### Calculated distance to the site's neighbours, change in volume per atom and density of states near the Fermi level of point defects in crystals that contain germanium

For 11 point defects in crystals that contain germanium, the distance to the site's neighbours, change in volume per atom and density of states near the Fermi level were calculated with PBE, using GPAW, and are collected in the table.

```
crystal	crystal structure	defect	mean distance to neighbours (Å)	change in volume (%)	DOS within 0.4 eV of the Fermi level (states/eV per atom)
MnNiGe	P6_3/mmc	25% Au	2.90	10.91	0.61
Ge	Pm-3m	Bi-doped, cell of 32 atoms	2.89	2.19	0.49
Nb5Ge3	I4/mcm	16.7% Bi	2.83	4.42	0.53
TiSiGe	Imm2	11.1% Al	2.79	0.18	0.57
BaTiGe	P4/nmm	25% In, −1.6% biaxial strain in the (001) plane	2.79	0.92	1.33
Si3Ge4C	Pm	25% Sb	2.63	6.25	0.24
Ni3PtSi2Ge2	P4mm	25% Al, −1% biaxial strain in the (001) plane	2.63	0.47	0.27
LiGeB4	Pmmm	Zn-doped, cell of 24 atoms	2.51	-0.14	0.25
Ge3Sn	P3m1	25% Ga	2.49	-2.96	0.15
Ni2Ge	Pnma	25% Si	2.46	-1.77	0.47
Si3Ge2Sn	P3m1	B-doped, cell of 24 atoms	2.21	-4.18	0.09
```

- MnNiGe with 25% Au shows the largest distance to the site's neighbours of the table and B-doped Si3Ge2Sn the smallest.
- Crystals with a larger change in volume per atom mostly have a larger distance to the site's neighbours as well.
- An exception is seen for Si3Ge4C with 25% Sb and Bi-doped Ge: Si3Ge4C with 25% Sb has the larger change in volume per atom of the two (6.25 % against 2.19 %), yet its distance to the site's neighbours is smaller (2.63 Å against 2.89 Å).